## Calculated minimum direct gaps of crystals that contain aluminium

These are calculated values, not measured ones: minimum direct gaps for 7 crystals that contain aluminium, computed with revPBE using Elk. All geometries come from an earlier relaxation with PBEsol. The mean atomic mass is given by the composition, so it does not come out of the calculations.

```
crystal  structure  minimum direct gap (eV)  mean atomic mass (u)
InAlSb2      P-4m2                    0.681                    96
LiAlS2        Pmmm                    0.758                    25
Al2AsP       P-4m2                    1.520                    40
Al3InP4      P-43m                    1.809                    40
GaAlN2       P-4m2                    2.865                    31
AlN       wurtzite                    4.212                    20
AlF3     ReO3 type                    8.590                    21
```

The minimum direct gap ranges from 0.681 eV for InAlSb2 up to 8.590 eV for AlF3. There is a tendency for the minimum direct gap to be smaller where the mean atomic mass is higher. An exception to this is Al3InP4 compared with LiAlS2. Its mean atomic mass is higher (40 u against 25 u), and still its minimum direct gap (1.809 eV) is larger than that of LiAlS2 (0.758 eV).